Computed mean nearest-neighbour distance and density for a set of crystals that contain tantalum

The following table holds the mean nearest-neighbour distance and density of 19 crystals that contain tantalum. The values come from calculations in CP2K 2026.2 with PBEsol. The mean atomic mass follows from the chemical formula and is not a result of the calculations.

```
crystal	structure	mean nearest-neighbour distance (Å)	mean atomic mass (u)	density (g/cm³)
K3TaO8	I-42m	1.8478	36	3.9
TaNbO5	Pmc2_1	1.8508	51	4.9
TaNbAg2O6	C2	1.9870	59	6.1
Ta2VN3	P3	2.0173	76	11.9
LaYTa2O8	P1	2.0387	60	8.2
Ta2RuN3	P3	2.0509	84	12.7
Ca2TaBiO6	I4/m	2.1050	57	6.7
Ba2TaFeO6	P4/mmm	2.1391	61	7.5
Ta6CN2	P312	2.1472	125	15.8
HfTa7N8	Cmmm	2.1739	97	15.4
ZrTaNb4N6	C2/m	2.1851	61	9.3
TaC	WC type	2.2551	96	14.2
Ti2TaVSi8	C222	2.5056	46	5.6
TaNbP2	Pc	2.5185	84	8.9
Ta4CoP	P4/mcc	2.5282	136	14.8
Ti2TaVSi4	Pmmm	2.5355	55	6.4
ZrTa3Si2	Pmc2_1	2.6097	115	11.5
TaRh	P4/nmm	2.6120	142	14.9
TaNbAs2	Imm2	2.6133	106	10.1
```

Across the table, the density mostly increases with the mean atomic mass. The tendency does not hold for ZrTa3Si2 compared with TaC. Although the mean atomic mass of ZrTa3Si2 is higher, at 115 u against 96 u, its density of 11.5 g/cm³ is lower than the 14.2 g/cm³ of TaC.

The lower density of ZrTa3Si2 comes from its larger volume per atom: 16.6 Å³, compared with 11.3 Å³ for TaC. This outweighs the heavier atoms of ZrTa3Si2. For the 6 crystals that contain oxygen, the mean density is 6.2 g/cm³. The remaining entries average 11.7 g/cm³. The density ranges from 3.9 g/cm³ for K3TaO8 to 15.8 g/cm³ for Ta6CN2.